Computed minimum direct gaps: crystals of three elements

We calculated the minimum direct gaps for 8 crystals of three elements and collected the results in the table below. The method was PBE0, and the program was VASP 6.6.1. All structures had been relaxed with PBEsol before we ran the calculations described here. The column with the mean atomic mass was taken from the formulas, not from the calculations.

```
crystal           mean atomic mass (u)  minimum direct gap (eV)
Hg4Te3S (Pmm2)                   152.2                    0.663
GaIn3Sb4 (P-43m)                 112.7                    1.181
Li3BiTe3 (R3c)                    87.5                    3.204
CaZn2P2 (P-3m1)                   46.6                    2.714
AlGa3P4 (P-4m2)                   45.0                    2.969
Zr3SiO8 (P-43m)                   35.8                    6.507
TiGe3O8 (P-43m)                   32.8                    3.003
YPO4 (P6_222)                     30.6                    8.075
```

Next we compared the mean atomic mass with the minimum direct gap. Crystals with a higher mean atomic mass mostly had a smaller minimum direct gap, though not in every case. The trend breaks for Li3BiTe3 and AlGa3P4. Although the mean atomic mass of Li3BiTe3 is higher (87.5 u, compared with 45.0 u for AlGa3P4), the minimum direct gap of Li3BiTe3 is larger (3.204 eV, compared with 2.969 eV). The minimum direct gap was largest for YPO4 at 8.075 eV and smallest for Hg4Te3S at 0.663 eV.